Crystals of two elements: Debye temperature, Young's modulus and mean nearest-neighbour distance

We calculate the Debye temperature, Young's modulus and mean nearest-neighbour distance of 9 crystals of two elements with vdW-DF-C09 in SIESTA 5.4.2 and collect the values in the table below.

| crystal | elastic Debye temperature (K) | Young's modulus (GPa) | mean nearest-neighbour distance (Å) |
|---|---|---|---|
| BP (wurtzite) | 1048.93 | 357.0 | 1.972 |
| RuO2 (Pa-3) | 715.62 | 416.2 | 1.979 |
| SiGe (zinc blende) | 449.66 | 135.1 | 2.422 |
| CuO (rock salt) | 436.16 | 146.6 | 2.093 |
| SrH2 (Pnma) | 379.23 | 66.0 | 2.455 |
| ZnO (wurtzite) | 319.58 | 75.4 | 1.973 |
| SiSn (zinc blende) | 307.09 | 86.4 | 2.618 |
| PdSe2 (Pa-3) | 228.44 | 68.5 | 2.542 |
| CdSb2 (Pna2_1) | 164.52 | 39.2 | 2.785 |

Crystals with a higher Debye temperature mostly have a smaller mean nearest-neighbour distance. SiGe breaks the pattern relative to ZnO. Its Debye temperature is higher (449.66 K against 319.58 K), and still its mean nearest-neighbour distance is larger (2.422 Å against 1.973 Å). The mean nearest-neighbour distance peaks at 2.785 Å for CdSb2 and bottoms out at 1.972 Å for BP.